The volume per atom and density given here for 9 crystals of space group P-3m1 were obtained by calculation, with PBE+D3(BJ) as the method and VASP as the code. The mean atomic mass is taken from the chemical formula and does not depend on the calculations.

| crystal | volume per atom (Å³) | mean atomic mass (u) | density (g/cm³) |
|---|---|---|---|
| BN | 9.3 | 12 | 2.21 |
| Sc2C | 17.4 | 34 | 3.24 |
| YPt2S4 | 18.5 | 87 | 7.79 |
| SnSe2 | 25.6 | 92 | 5.99 |
| PbAs8 | 27.3 | 90 | 5.45 |
| SnAs2Se2 | 28.5 | 85 | 4.97 |
| InSe8 | 29.2 | 83 | 4.71 |
| BaSn2 | 35.2 | 125 | 5.90 |
| Te | 40.3 | 128 | 5.26 |

The largest volume per atom in this set belongs to Te (40.3 Å³), and the smallest volume per atom belongs to BN (9.3 Å³). For most pairs of crystals in the table, the one whose volume per atom is larger also has the higher mean atomic mass. Not every pair fits the tendency. The volume per atom of InSe8 (29.2 Å³) is larger than that of SnSe2 (25.6 Å³), but the mean atomic mass of InSe8, 83 u, is lower than the 92 u found for SnSe2.